Volume per atom, formation energy and density in a set of crystals of space group R-3m

For 10 crystals of space group R-3m, the volume per atom, formation energy and density were calculated with LDA using VASP, and the results are collected in the table below. Mean atomic masses are included for reference. They are fixed by the composition and do not come from the calculations.

| crystal | volume per atom (Å³) | formation energy (eV/atom) | mean atomic mass (u) | density (g/cm³) |
|---|---|---|---|---|
| CuPt | 13.15 | -0.07 | 129.31 | 16.34 |
| La2AlGaAg4 | 20.62 | -0.28 | 100.75 | 8.11 |
| MnCdTeSe | 20.84 | -0.11 | 93.48 | 7.45 |
| MgHfAs2 | 19.56 | -0.79 | 88.16 | 7.48 |
| In2AsP | 20.98 | -0.05 | 83.88 | 6.64 |
| Y3InN4 | 13.54 | -1.59 | 54.70 | 6.71 |
| Zr2Mo3N5 | 10.43 | -1.18 | 54.03 | 8.60 |
| Zr6TiN7 | 11.27 | -2.17 | 49.52 | 7.29 |
| Mn2CO | 8.43 | -0.65 | 34.47 | 6.79 |
| Li2FeNi3O8 | 8.83 | -1.57 | 26.70 | 5.02 |

Of the crystals listed, In2AsP has the largest volume per atom, at 20.98 Å³, and Mn2CO the smallest volume per atom, at 8.43 Å³. On balance, a higher mean atomic mass goes with a larger volume per atom in this set. CuPt and In2AsP illustrate an exception: the mean atomic mass of CuPt (129.31 u) is higher than that of In2AsP (83.88 u), but the volume per atom of CuPt (13.15 Å³) is smaller than that of In2AsP (20.98 Å³).